The values in the table are not measured but calculated: electron affinity, ionisation energy and mean nearest-neighbour distance for 15 films with (100) faces that contain oxygen, obtained with r2SCAN in the unnamed plane-wave code.

| crystal | crystal structure | film | electron affinity (eV) | ionisation energy (eV) | mean nearest-neighbour distance (Å) |
|---|---|---|---|---|---|
| Mg5Zn2O7(100) | C2/m | 9.4 Å | 2.2 | 4.79 | 2.04 |
| Ba2Cu2O3(100) | – | 13 Å, Ba at the surface | 1.4 | 3.48 | 1.98 |
| MgTaNbO6(100) | P-42_1m | 9.5 Å | 5.0 | 8.30 | 1.91 |
| Sr2ZrTiO6(100) | I4/m | 11.2 Å | 2.9 | 6.35 | 2.05 |
| Sr2TiO4(100) | I4/mmm | 9.7 Å | 1.9 | 4.12 | 2.09 |
| HfSnO4(100) | Cmmm | 6.8 Å | 5.6 | 8.00 | 2.00 |
| LiInO2(100) | I4_1/amd | 4.3 Å | 3.3 | 5.65 | 2.13 |
| NbAlO4(100) | P2_1 | 14.6 Å | 4.8 | 7.81 | 1.87 |
| KAg2AsO4(100) | I-42m | 11.8 Å | 4.5 | 5.47 | 1.97 |
| Al2O3(100) | C2/m | 5.8 Å | 2.1 | 7.31 | 1.78 |
| AlGaO3(100) | C2/m | 6.0 Å | 3.5 | 7.49 | 1.80 |
| Li2ScInO4(100) | I-4m2 | 4.2 Å | 2.5 | 5.47 | 2.10 |
| Mg2SnO4(100) | Pbam | 5.2 Å | 4.3 | 6.88 | 1.95 |
| HfWO4(100) | Pmn2_1 | 9.1 Å | 2.7 | 2.72 | 1.95 |
| Sr2Ca2Bi2O(100) | Imm2 | 4.8 Å | 1.8 | 2.65 | 2.70 |

As a rule, the electron affinity and the ionisation energy rise together here, although the rule need not hold for every pair. Not every pair follows this. Although KAg2AsO4(100) has a larger electron affinity than Al2O3(100) (4.5 eV against 2.1 eV), its ionisation energy is lower (5.47 eV against 7.31 eV). Splitting the table helps: the 3 crystals that contain strontium average 2.2 eV in electron affinity, while the others average 3.5 eV. Of the crystals in the table, HfSnO4(100) has the largest electron affinity, 5.6 eV, and Ba2Cu2O3(100) the smallest, 1.4 eV.